**Density, bulk modulus, elastic constant C44 and transverse speed of sound for a set of crystals of two elements**

The density, bulk modulus, elastic constant C44 and transverse speed of sound of 15 crystals of two elements were computed with the unnamed code, using HSE06, and are shown in the following table.

```
crystal    structure  density (g/cm³)  bulk modulus (GPa)  C44 (GPa)  transverse speed of sound (km/s)
AlN      zinc blende              3.3               212.0     194.44                               6.3
Al3Co       P6_3/mmc              4.3               142.8      71.53                               4.2
MgO         wurtzite              2.8               122.6      64.67                               4.2
NbMo3          Fm-3m             10.0               264.3      88.20                               3.4
MgSe       rock salt              4.2                66.3      46.37                               3.3
TiCu2         P6/mmm              7.3               137.1      36.79                               2.9
Pt3Re         I4/mmm             21.7               330.2     195.97                               2.7
Cu3N       ReO3 type              6.1               117.0      22.49                               2.6
In2Rh         P4/mmm              8.8               108.8      40.23                               2.3
Lu2C            R-3m              9.5                78.6      28.86                               2.3
BaO        NiAs type              6.2                73.9      21.88                               2.2
Gd2C            R-3m              7.5                50.6      13.20                               1.9
Au3N       ReO3 type             12.8               108.0      15.64                               1.5
AuPb       NiAs type             13.2                66.5      23.18                               1.1
TaV2     cubic Laves             10.6               220.0       4.10                               1.0
```

The transverse speed of sound ranges from 1.0 km/s for TaV2 to 6.3 km/s for AlN. In most cases, the crystals with a higher elastic constant C44 are also those with a higher transverse speed of sound.

The tendency does not hold for Pt3Re and MgO. With 195.97 GPa against 64.67 GPa, Pt3Re has the higher elastic constant C44, but with 2.7 km/s against 4.2 km/s, its transverse speed of sound is lower. We also find the tendency broken for AuPb relative to BaO. Even though the elastic constant C44 of AuPb is higher (23.18 GPa, against 21.88 GPa for BaO), the computed transverse speed of sound of AuPb, 1.1 km/s, is lower than the 2.2 km/s obtained for BaO. With an elastic constant C44 of 194.44 GPa for AlN and 195.97 GPa for Pt3Re, the two are almost equal in elastic constant C44. Their transverse speed of sound, however, differs clearly: 6.3 km/s against 2.7 km/s.